**Computed band gaps of crystals that contain gallium**

We calculated band gaps for 7 crystals that contain gallium with RS-DDH in VASP, and the results are collected in the table below. All structures used here come from an earlier relaxation with r2SCAN. Keep in mind that the mean atomic mass is taken from the formula rather than calculated.

```
crystal            band gap (eV)  mean atomic mass (u)
GaS (Pnnm)                  2.80                 50.89
Ga2O3 (R-3c)                5.36                 37.49
GaN (zinc blende)           3.06                 41.87
GaP (zinc blende)           2.21                 50.35
AlGa5As2P4 (P3m1)           0.97                 54.11
AlGa2AsP2 (I-4m2)           2.02                 50.55
GaP (wurtzite)              2.09                 50.35
```

In most cases a larger band gap goes along with a lower mean atomic mass. Compare GaS with GaP (wurtzite): GaS has the larger band gap, 2.80 eV against 2.09 eV, and still its mean atomic mass is higher, 50.89 u against 50.35 u. The largest band gap in the table belongs to Ga2O3, at 5.36 eV, and the smallest to AlGa5As2P4, at 0.97 eV.